**Lattice parameter c and mean nearest-neighbour distance of crystals of space group Fmmm: calculated values**

Below are 7 crystals of space group Fmmm. Their lattice parameter c and mean nearest-neighbour distance were computed at the optB86b-vdW level with VASP.

```json
[
  {"crystal": "CoW2", "c (Å)": 11.87, "mean nearest-neighbour distance (Å)": 2.5486},
  {"crystal": "Fe2Co", "c (Å)": 11.96, "mean nearest-neighbour distance (Å)": 2.4282},
  {"crystal": "Mn2Co", "c (Å)": 12.06, "mean nearest-neighbour distance (Å)": 2.3824},
  {"crystal": "CoRu2", "c (Å)": 13.07, "mean nearest-neighbour distance (Å)": 2.5283},
  {"crystal": "VW2Si6", "c (Å)": 13.56, "mean nearest-neighbour distance (Å)": 2.5863},
  {"crystal": "Ta2VSi6", "c (Å)": 13.73, "mean nearest-neighbour distance (Å)": 2.6217},
  {"crystal": "Al2Ge3", "c (Å)": 14.74, "mean nearest-neighbour distance (Å)": 2.8465}
]
```

For Al2Ge3 the lattice parameter c is 14.74 Å, the largest value in the table. For CoW2 it is 11.87 Å, the smallest value. There is a general trend between the lattice parameter c and the mean nearest-neighbour distance. It is not strict, but a larger lattice parameter c mostly means a larger mean nearest-neighbour distance. Mn2Co and CoW2 run against this tendency. Although Mn2Co has the larger lattice parameter c (12.06 Å, compared with 11.87 Å for CoW2), its mean nearest-neighbour distance of 2.3824 Å is smaller than the 2.5486 Å of CoW2.